# Maximum zone-centre phonon frequency without LO shift, density, mean nearest-neighbour distance and minimum optical phonon frequency for a set of crystals of space group Fd-3m

The table below lists the maximum zone-centre phonon frequency without LO shift, density, mean nearest-neighbour distance and minimum optical phonon frequency of 9 crystals of space group Fd-3m, as calculated with PET-OMat-S in UPET 0.3.1.

```
crystal   max. phonon at Γ, no LO shift (cm⁻¹)  density (g/cm³)  mean nearest-neighbour distance (Å)  min. optical phonon at Γ (cm⁻¹)
LiAl                                       361            1.770                               2.7447                              267
LiCd                                       305            5.157                               2.9226                              111
V2Si2O7                                    876            4.540                               1.8418                              108
ZnAu                                       130           13.181                               2.7792                               88
NaIn                                       161            4.356                               3.2434                               76
NaTl                                       145            6.733                               3.3148                               58
Sc2Si2O7                                   840            4.162                               1.8611                              -53
Gd2Ti2O7                                   734            6.433                               2.0462                              -87
KTlO2                                      682            3.960                               2.5912                             -171
```

Within this table, the maximum zone-centre phonon frequency without LO shift and the minimum optical phonon frequency show no clear relation to each other. The 4 crystals that contain oxygen have a mean minimum optical phonon frequency of -51 cm⁻¹, against 120 cm⁻¹ for the remaining entries. At the upper end of the minimum optical phonon frequency values stands LiAl, with 267 cm⁻¹. At the lower end stands KTlO2, with -171 cm⁻¹. The phonon frequencies are listed in the table. By convention, an imaginary frequency is given as a negative number, and any such frequency shows that the structure is unstable in this form.